### Films that contain copper and their calculated density of states near the Fermi level and work function

The following table summarizes the density of states near the Fermi level and work function calculated for 8 films that contain copper, where every calculation used rev-vdW-DF2 in CP2K 2026.2. Prior to these calculations, all structures were relaxed with PBEsol.

```
crystal	crystal structure	film	DOS within 0.2 eV of the Fermi level (states/eV per atom)	work function (eV)
CuO(101)	P4_2/mmc	10.1 Å	0.566	5.7
CuAu3(110)	P4/mmm	8.1 Å	0.317	5.3
Cu2GeTe3(100)	Imm2	6.4 Å	0.738	5.0
CuAg2Sn(010)	P2_1/m	4.6 Å	0.516	4.5
ZrCuSi2(100)	P4/nmm	5.5 Å	0.537	4.4
CuAuSn2(010)	Pnnm	3.6 Å	0.535	4.4
TiAl2Cu(110)	P4/mmm	4.0 Å	0.909	4.2
BaCu2As2(100)	I4/mmm	6.3 Å	0.522	4.0
```

The work function ranges from 4.0 eV for BaCu2As2(100) to 5.7 eV for CuO(101). The data do not reveal a clear dependence of the density of states near the Fermi level on the work function.